Young's modulus and elastic constant C33 of crystals that contain titanium

This table covers Young's modulus and elastic constant C33 for 15 crystals that contain titanium. The numbers come from calculations. They were run in MACE with MACE-MPA-0.

| crystal | structure | Young's modulus (GPa) | C33 (GPa) |
|---|---|---|---|
| CaTiSO2 | P4/mmm | 181.0 | 179.4 |
| Sr2TiBiO6 | P4/mmm | 180.8 | 275.4 |
| TiZn2SiO6 | R3 | 267.9 | 301.2 |
| TiTaMo2 | P4mm | 178.2 | 291.4 |
| Ti5CN4 | I4/m | 474.9 | 588.6 |
| TiNbN2 | P4/mmm | 294.4 | 578.6 |
| TiVGe | P-62m | 180.3 | 226.3 |
| Ti3NbCo8 | R3m | 179.9 | 302.3 |
| Ti4AlInO2 | P-6m2 | 182.4 | 269.9 |
| Ti2MnAl2FeNi2 | P-4m2 | 201.5 | 223.0 |
| TiTaNbRu9 | P4mm | 247.9 | 325.8 |
| TiAl2GaO6 | R3 | 237.9 | 302.5 |
| TiCu2AgMo | I4mm | 105.5 | 151.2 |
| TiTaGe2 | R-3m | 159.4 | 180.9 |
| Ti2AlB | P6_3/mmc | 134.5 | 201.0 |

The Young's modulus tends to follow the elastic constant C33. Crystals whose elastic constant C33 is higher mostly have a Young's modulus that is higher. Not every pair fits. Ti3NbCo8 has the higher elastic constant C33, 302.3 GPa compared with 223.0 GPa for Ti2MnAl2FeNi2. Its Young's modulus, 179.9 GPa, is lower than the 201.5 GPa of Ti2MnAl2FeNi2. The elastic constant C33 of Ti5CN4 is 588.6 GPa. The elastic constant C33 of TiNbN2 is 578.6 GPa, nearly the same. The Young's modulus is 474.9 GPa for Ti5CN4 and 294.4 GPa for TiNbN2. Ti5CN4 has the highest Young's modulus in the table, at 474.9 GPa. TiCu2AgMo has the lowest, at 105.5 GPa.